## The band gaps of crystals that contain oxygen

Using SIESTA 5.4.2 with PBEsol, the band gaps were calculated for 7 crystals that contain oxygen, and the results are gathered in the table. The crystal structures had been relaxed beforehand with r2SCAN. Note on the columns: the mean atomic mass is derived from the formula, not from the calculations. It is worth keeping in mind that such calculations say nothing about whether every one of these crystals can be made. Some are known only on paper.

```
crystal      structure  mean atomic mass (u)  band gap (eV)
CaTiO3          I4/mcm                    27            2.3
Ga2O3             R-3c                    37            2.7
CaRuO3          I4/mcm                    38            0.0
Sr4TiRuO8         Cmmm                    45            0.0
La4Zr2SiO12        R-3                    50            4.0
TaNbBi2O10          Pm                    61            0.0
HfO2          fluorite                    70            3.7
```

Within this table, the band gap and the mean atomic mass show no clear relation to each other.